## Calculated band gap on the k-point mesh and maximum atomic spin moment for crystals that contain indium

Listed here are 9 crystals that contain indium with their band gap on the k-point mesh and maximum atomic spin moment. These are calculated values, obtained with r2SCAN in VASP 6.6.1, not measurements. All structures were first relaxed with PBE+U. Only then were the listed properties calculated, with a different method. Gaps under 0.1 eV are given as zero. The mean atomic mass is not a result of the calculations. It follows directly from the chemical formula.

<table>
<tr><th>crystal</th><th>structure</th><th>gap on the k-point mesh (eV)</th><th>max. spin moment of an atom (μB)</th><th>mean atomic mass (u)</th></tr>
<tr><td>Mn2InO4</td><td>spinel</td><td>0.00</td><td>4.21</td><td>41.2</td></tr>
<tr><td>ZrInNiF7</td><td>Cmcm</td><td>2.37</td><td>1.79</td><td>39.8</td></tr>
<tr><td>Cs2Mn2In2O7</td><td>P-31m</td><td>0.00</td><td>3.88</td><td>55.2</td></tr>
<tr><td>Sr2InFeO5</td><td>Ima2</td><td>1.08</td><td>3.99</td><td>47.3</td></tr>
<tr><td>Na4InFe3O8</td><td>C2/m</td><td>1.27</td><td>4.12</td><td>31.4</td></tr>
<tr><td>Sr4In2Fe2O9</td><td>Fmmm</td><td>1.68</td><td>3.51</td><td>49.2</td></tr>
<tr><td>CaInNiO4</td><td>P2_12_12_1</td><td>1.47</td><td>1.90</td><td>39.7</td></tr>
<tr><td>Mn2In3CoO9</td><td>Cmc2_1</td><td>0.58</td><td>3.65</td><td>43.8</td></tr>
<tr><td>KV2InF10</td><td>Pmma</td><td>1.69</td><td>1.86</td><td>31.8</td></tr>
</table>

Broadly, the maximum atomic spin moment moves against the band gap on the k-point mesh: a larger band gap on the k-point mesh mostly goes with a smaller maximum atomic spin moment. One exception is Na4InFe3O8. Its band gap on the k-point mesh is larger than that of Cs2Mn2In2O7 (1.27 eV against 0.00 eV), yet its maximum atomic spin moment is larger (4.12 μB against 3.88 μB).